Each of the 11 crystals that contain bromine below was calculated with PBEsol in GPAW, and the table gives the resulting density and effective hole mass.

```
crystal	structure	density (g/cm³)	hole mass (mₑ)
Na2CuBr3	P-3m1	4.2	1.866
Cs2TeBr3Cl3	R3m	4.1	1.704
CsPbBrCl2	Pmn2_1	4.8	1.643
Na2ZnBr4	Pnma	3.5	1.071
Rb3I2Br	P4/mmm	4.2	0.905
Cs2BaSnBr2Cl4	I4/mmm	3.5	0.527
Cs2In2Br3Cl3	Fmm2	4.1	0.489
Cs2AgSbBr6	Fm-3m	4.8	0.312
In2IBr	C2/m	5.6	0.218
Cs2SnPbBrCl5	P4/mmm	4.0	0.095
CsGeI2Br	Pmm2	4.7	0.069
```

Averaged over the 3 crystals that contain iodine, the density is 4.8 g/cm³. Over the rest it is 4.1 g/cm³. In this table the effective hole mass and the density show no clear relation.